Crystals that contain magnesium: net spin moment per atom and mean nearest-neighbour distance from calculations

What you see in the table are the net spin moment per atom and mean nearest-neighbour distance of 11 crystals that contain magnesium, calculated with LDA using SIESTA.

\begin{tabular}{lrrr}
\hline
crystal & structure & net moment per atom (μB) & mean nearest-neighbour distance (Å) \\
\hline
MgMnTe2 & P3m1 & 1.25 & 2.696 \\
MgCrPCl & R3m & 1.00 & 2.479 \\
MgCrPBr & Pmm2 & 1.00 & 2.412 \\
MgCr2S4 & spinel & 0.86 & 2.372 \\
MgCoO2 & R-3m & 0.75 & 2.064 \\
MgNiO2 & R-3m & 0.50 & 2.064 \\
MgCo3O4 & P4/mmm & 0.89 & 2.039 \\
MgCd2CoO4 & P3m1 & 0.38 & 2.005 \\
MgCd2NiO4 & P3m1 & 0.24 & 2.005 \\
MgCd3Cu2O6 & P31m & 0.15 & 1.990 \\
MgZn2CuO4 & P3m1 & 0.00 & 1.935 \\
\hline
\end{tabular}

If you scan the net spin moment per atom column, the top value belongs to MgMnTe2 with 1.25 μB and the bottom value to MgZn2CuO4 with 0.00 μB. The net spin moment per atom and the mean nearest-neighbour distance mostly go up together here. Where the net spin moment per atom is larger, the mean nearest-neighbour distance is usually larger too. Not every pair fits. For MgCo3O4 the net spin moment per atom is 0.89 μB and for MgCoO2 it is 0.75 μB, so MgCo3O4 is ahead there. Its mean nearest-neighbour distance, however, is smaller: 2.039 Å for MgCo3O4, 2.064 Å for MgCoO2. If we split the table, the 7 crystals that contain oxygen average 0.42 μB in net spin moment per atom, and the others average 1.03 μB. Keep in mind that a calculation of this kind cannot show whether each of these crystals can actually be made. Some of them exist only on paper.